## Calculated distance to the site's neighbours and change in volume per atom of point defects in crystals that contain palladium

We report the distance to the site's neighbours and change in volume per atom of 17 point defects in crystals that contain palladium. The values were obtained from PBEsol calculations in VASP.

```
crystal     crystal structure                                           defect  mean distance to neighbours (Å)  change in volume (%)
PdSeS              P2_12_12_1                                          12.5% N                           2.0253                  -6.8
NbPdSi                   Pnma                                           25% Ni                           2.3456                  -2.6
AuPd2Sn2                 P3m1                       Al-doped, cell of 30 atoms                           2.5986                  -1.5
Pd3Pb2S2                 R-3m                                         12.5% As                           2.6469                  -1.3
FeNiPdPt                 Pmmm                                         12.5% Co                           2.5821                  -1.2
Rb2Pd3Se4                Fddd                       Fe-doped, cell of 36 atoms                           2.3577                  -0.8
PdIrGe                 P4/nmm                       Si-doped, cell of 24 atoms                           2.4008                  -0.4
In7Pd3                  Im-3m                       Cd-doped, cell of 40 atoms                           2.7906                  -0.2
Al2Pd            antifluorite                                         6.25% Pt                           2.5492                   0.0
Fe6PdPt                P4/mmm                                         8.33% Ru                           2.6041                   0.4
TiNi2PdSi4                 Pm                                         6.25% Al                           2.7158                   0.7
AgAuPd2Sn2              P-3m1                       Hg-doped, cell of 36 atoms                           3.0152                   0.8
HgPd                   P4/mmm                                           10% Au                           2.9235                   1.1
CoNiPdSi6                P3m1                       Ru-doped, cell of 36 atoms                           2.4119                   1.2
LaAl3Pd2               P6/mmm                                         11.1% In                           2.7881                   1.9
Pd2Pt                   P-3m1                                           25% Pb                           2.8053                   4.3
PdPt                   P4/mmm  25% Pb, −0.5% biaxial strain in the (001) plane                           2.7911                   4.5
```

Hg-doped AgAuPd2Sn2 shows the largest distance to the site's neighbours, 3.0152 Å. At the other end, PdSeS with 12.5% N has the smallest distance to the site's neighbours, 2.0253 Å. A larger distance to the site's neighbours generally goes with a larger change in volume per atom, although not in every case. Cd-doped In7Pd3 and Ru-doped CoNiPdSi6 run against this tendency. Cd-doped In7Pd3 has the larger distance to the site's neighbours of the two (2.7906 Å against 2.4119 Å), yet its change in volume per atom is smaller (-0.2 % against 1.2 %). A similar distance to the site's neighbours does not guarantee a similar change in volume per atom. Cd-doped In7Pd3 and PdPt with 25% Pb have a distance to the site's neighbours of 2.7906 Å and 2.7911 Å but a change in volume per atom of -0.2 % and 4.5 %.